Calculated effective hole mass and volume per atom of crystals that contain arsenic

The table below lists the effective hole mass and volume per atom of 11 crystals that contain arsenic, all calculated at the PBEsol level with GPAW 26.7.0.

| crystal | hole mass (mₑ) | volume per atom (Å³) |
|---|---|---|
| Sr2AsBr (R-3m) | 0.542 | 32.1 |
| Al4Sb3As (Cm) | 0.190 | 27.5 |
| AlGaInAs3 (Fdd2) | 0.095 | 24.5 |
| AlInAsP (R3m) | 0.155 | 24.0 |
| MgGeAsP (P-4) | 0.206 | 23.3 |
| Al3AsP2 (Imm2) | 0.307 | 21.3 |
| BeGeAsP (I2_12_12_1) | 0.203 | 18.5 |
| Pb2Sb3AsO12 (P312) | 0.667 | 14.1 |
| PbSbAsO6 (P312) | 0.635 | 13.7 |
| PbSbAsO6 (P-31c) | 0.645 | 13.7 |
| Ag6AsPO6 (R3) | 0.918 | 13.6 |

There is a general tendency for the volume per atom to be smaller in those crystals whose effective hole mass is larger. The tendency does not hold for Sr2AsBr and AlInAsP. Although the effective hole mass of Sr2AsBr is larger (0.542 mₑ as against 0.155 mₑ), its volume per atom of 32.1 Å³ is larger than the 24.0 Å³ of AlInAsP.